The Fermi velocity and density of states near the Fermi level given here for 6 crystals of two elements come from PBEsol calculations in FLEUR. Before these calculations, each structure was relaxed with LDA. The formula, not the calculation, gives the mean atomic mass.

| crystal | mean atomic mass (u) | mean Fermi velocity (×10⁵ m/s) | DOS within 0.2 eV of the Fermi level (states/eV per atom) |
|---|---|---|---|
| GeSn (P2/c) | 95.67 | 10.77 | 0.416 |
| CoSi2 (fluorite) | 38.37 | 7.72 | 0.331 |
| LaSe (rock salt) | 108.94 | 6.90 | 0.588 |
| AlRu (R-3m) | 64.03 | 4.44 | 0.694 |
| Zr2Cu (I4/mmm) | 82.00 | 4.23 | 0.568 |
| ZnPd3 (R-3m) | 96.16 | 4.15 | 0.757 |

A higher density of states near the Fermi level tends to go with a lower Fermi velocity. Against this, GeSn has a higher density of states near the Fermi level than CoSi2 (0.416 states/eV per atom against 0.331 states/eV per atom) but a higher Fermi velocity (10.77 ×10⁵ m/s against 7.72 ×10⁵ m/s). The density of states near the Fermi level ranges from 0.331 states/eV per atom for CoSi2 to 0.757 states/eV per atom for ZnPd3.